Point defects in crystals that contain gallium: calculated change in volume per atom and distance to the site's neighbours

The table lists change in volume per atom and distance to the site's neighbours for 18 point defects in crystals that contain gallium. All values were calculated with PET-OMat-S in UPET.

| crystal | crystal structure | defect | change in volume (%) | mean distance to neighbours (Å) |
|---|---|---|---|---|
| AlGaIn2As4 | Pmm2 | Sn-doped, cell of 32 atoms | 1.94 | 2.68 |
| Al2Ga3Sb5 | Cm | 16.7% Mg | 1.46 | 2.80 |
| AlGa2As3 | Imm2 | Hg-doped, cell of 30 atoms | 1.32 | 2.63 |
| Ga6SbAs5 | P3m1 | In-doped, cell of 36 atoms | 1.25 | 2.65 |
| GaAlSb2 | R3m | Cd-doped, cell of 28 atoms | 1.12 | 2.81 |
| Ga3InCu4O8 | P2/m | Zn-doped, cell of 32 atoms | 0.90 | 1.90 |
| Ga2SbAs | P3m1 | 11.1% S | 0.26 | 2.58 |
| Ga2In6As7P | Pm | Ge-doped, cell of 32 atoms | 0.09 | 2.63 |
| GaMo3 | Pm-3n | Al-doped, cell of 32 atoms | 0.03 | 2.77 |
| GaAlN2 | P3m1 | 6.25% O | 0.01 | 1.99 |
| Ga2S3 | Cc | Al-doped, cell of 40 atoms | -0.08 | 2.29 |
| Al5GaAs6 | Pmm2 | S-doped, cell of 48 atoms | -0.37 | 2.51 |
| AlGa2InAs4 | P-4m2 | Ti-doped, cell of 32 atoms | -0.98 | 2.51 |
| ScGa2InO6 | P-3m1 | Al-doped, cell of 30 atoms | -1.11 | 1.88 |
| AlGaInSb3 | Imm2 | 6.67% Ge | -1.52 | 2.57 |
| Ga2AsP | P-4m2 | 12.5% N | -3.32 | 2.07 |
| Ga3Sb2As | P3m1 | N-doped, cell of 24 atoms | -4.69 | 2.13 |
| Ga3InSbAs3 | Cm | 16.7% C | -7.69 | 2.13 |

The distance to the site's neighbours and the change in volume per atom tend to rise together. One exception involves AlGaInSb3 with 6.67% Ge and Zn-doped Ga3InCu4O8. Of the two, AlGaInSb3 with 6.67% Ge has the larger distance to the site's neighbours, 2.57 Å to 1.90 Å. Its change in volume per atom, at -1.52 %, is smaller than the 0.90 % of Zn-doped Ga3InCu4O8. The distance to the site's neighbours ranges from 1.88 Å for Al-doped ScGa2InO6 to 2.81 Å for Cd-doped GaAlSb2.